Point defects in crystals that contain indium, calculated density of states near the Fermi level, maximum shift of a host atom and defect formation energy

Calculated values (r2SCAN, VASP 6.6.1) of the density of states near the Fermi level, maximum shift of a host atom and defect formation energy for 8 point defects in crystals that contain indium follow.

| crystal | crystal structure | defect | DOS within 0.4 eV of the Fermi level (states/eV per atom) | max. shift of a host atom (Å) | defect formation energy (eV) |
|---|---|---|---|---|---|
| AlInB2P4 | R3m | Al vacancy, cell of 31 atoms | 0.202 | 0.293 | 3.2 |
| TaNbIn2N4 | P-6m2 | In vacancy, cell of 31 atoms | 0.278 | 0.140 | −1.1 |
| Li2InAg | F-43m | In-on-Ag antisite, cell of 32 atoms | 0.308 | 0.073 | −0.2 |
| MgZrInC | P-6m2 | Zr vacancy, cell of 31 atoms | 0.374 | 0.197 | 5.7 |
| LuInAu2 | Heusler | In vacancy, cell of 31 atoms | 0.398 | 0.154 | 1.6 |
| In2Ni | antifluorite | H interstitial, cell of 25 atoms | 0.423 | 0.092 | 0.4 |
| In2TeSe | R-3m | Te-on-In antisite, cell of 28 atoms | 0.426 | 0.191 | 1.2 |
| InP | rock salt | In vacancy, cell of 31 atoms | 0.501 | 0.149 | 2.3 |

The tendency is clear but not strict: a larger maximum shift of a host atom usually means a higher defect formation energy. The tendency fails for the Te-on-In antisite in In2TeSe and the In vacancy in InP. Although the Te-on-In antisite in In2TeSe has the larger maximum shift of a host atom (0.191 Å against 0.149 Å), its defect formation energy is lower (1.2 eV against 2.3 eV). Of all entries, the Al vacancy in AlInB2P4 has the largest maximum shift of a host atom, at 0.293 Å, and the In-on-Ag antisite in Li2InAg the smallest, at 0.073 Å.